Here we collect 9 point defects in crystals that contain palladium and their defect formation energy and maximum shift of a host atom. Every value was calculated with SevenNet-0, using SevenNet 0.13.0.

| crystal | crystal structure | defect | defect formation energy (eV) | max. shift of a host atom (Å) |
|---|---|---|---|---|
| CuPd2Sn | P4/mmm | Cu vacancy, cell of 31 atoms | 0.2 | 0.08 |
| TiPd3 | Cu3Au type | Ti-on-Pd antisite, cell of 32 atoms | -0.9 | 0.13 |
| PdPt3Si4 | Pm | Pd vacancy, cell of 31 atoms | 1.4 | 0.23 |
| Ni3PdRu4Si4 | Pm | Ru vacancy (site 1 of 4), cell of 23 atoms | 0.6 | 0.23 |
| PdPtSi | I-4m2 | O interstitial, +3% biaxial strain in the (001) plane, cell of 25 atoms | 0.4 | 0.20 |
| PdIr2 | I4/mmm | Ir-on-Pd antisite, cell of 27 atoms | 0.2 | 0.04 |
| Pd | fcc | Pd interstitial, cell of 28 atoms | 4.1 | 0.36 |
| Hf2Pd | I4/mmm | Hf vacancy, cell of 26 atoms | 2.5 | 0.21 |
| Co3PdSi4 | R3 | Co-on-Pd antisite, cell of 32 atoms | -0.5 | 0.11 |

There is a rough trend that the maximum shift of a host atom is larger where the defect formation energy is higher. The Ir-on-Pd antisite in PdIr2 and the Ti-on-Pd antisite in TiPd3 go the other way. Although the defect formation energy of the Ir-on-Pd antisite in PdIr2 (0.2 eV) is higher than that of the Ti-on-Pd antisite in TiPd3 (-0.9 eV), the maximum shift of a host atom of the Ir-on-Pd antisite in PdIr2 (0.04 Å) is smaller than that of the Ti-on-Pd antisite in TiPd3 (0.13 Å). In terms of maximum shift of a host atom, the Ir-on-Pd antisite in PdIr2 sits at the low end with 0.04 Å and the Pd interstitial in Pd at the high end with 0.36 Å. Defects are treated as neutral throughout, and their energies are for atoms exchanged with the pure elements.